Calculated effective electron mass and mean nearest-neighbour distance of crystals that contain caesium

Calculated effective electron mass and mean nearest-neighbour distance for 9 crystals that contain caesium. Method: TPSS. Code: VASP 6.6.1. Mean atomic mass is not a calculated result. It follows from the formula.

| crystal | electron mass (mₑ) | mean atomic mass (u) | mean nearest-neighbour distance (Å) |
|---|---|---|---|
| Cs2Mg2SbP (P4mm) | 0.347 | 77.86 | 3.09 |
| Cs2CdHgCl6 (Fm-3m) | 0.199 | 79.15 | 2.88 |
| Cs2PbO3 (Cmc2_1) | 0.497 | 86.84 | 2.43 |
| CsNaPdI2Br4 (I-4m2) | 0.169 | 92.86 | 2.86 |
| Cs3SbAsBr9 (P3m1) | 0.506 | 93.90 | 2.96 |
| Cs2PtC2 (P-3m1) | 0.343 | 96.98 | 2.25 |
| CsGeI3 (cubic perovskite) | 0.111 | 117.25 | 3.25 |
| CsSrI3 (cubic perovskite) | 0.343 | 120.25 | 3.52 |
| CsBaI3 (cubic perovskite) | 0.400 | 130.19 | 3.69 |

Cs3SbAsBr9 has the largest effective electron mass in the table, 0.506 mₑ. CsGeI3 has the smallest, 0.111 mₑ. Checked effective electron mass against mean atomic mass. No clear relation in this set. Cs2Mg2SbP and CsSrI3 have nearly the same effective electron mass (0.347 mₑ and 0.343 mₑ). Their mean atomic masses differ clearly: 77.86 u and 120.25 u. Mean effective electron mass for the 4 crystals that contain iodine: 0.256 mₑ. For the rest: 0.378 mₑ.